The following table contains calculated values of the elastic constant C33, mean nearest-neighbour distance and transverse speed of sound for 6 crystals of space group P-3m1. The calculations were performed in UPET 0.3.1 with PET-OMat-S.

```
crystal,C33 (GPa),mean nearest-neighbour distance (Å),transverse speed of sound (km/s)
NiPd,279.7,2.531,2.2
ZrW2N3,408.3,2.182,2.5
Ta4V6GaSi,311.8,2.593,2.6
Al2CuRu3,392.1,2.570,3.2
Zr2TaN3,363.4,2.249,3.4
YAlN2,415.2,2.243,4.3
```

As a rule, though not without exceptions, the crystals with the larger mean nearest-neighbour distance are those with the lower elastic constant C33. The tendency is not followed by Ta4V6GaSi and NiPd. Here Ta4V6GaSi has the larger mean nearest-neighbour distance, 2.593 Å compared with 2.531 Å, while its elastic constant C33 of 311.8 GPa is higher than the value of 279.7 GPa for NiPd.

At 415.2 GPa, the elastic constant C33 of YAlN2 is the highest in this set. That of NiPd, at 279.7 GPa, is the lowest. The 3 crystals that contain nitrogen have a mean elastic constant C33 of 395.6 GPa, compared with 327.9 GPa for the remaining crystals.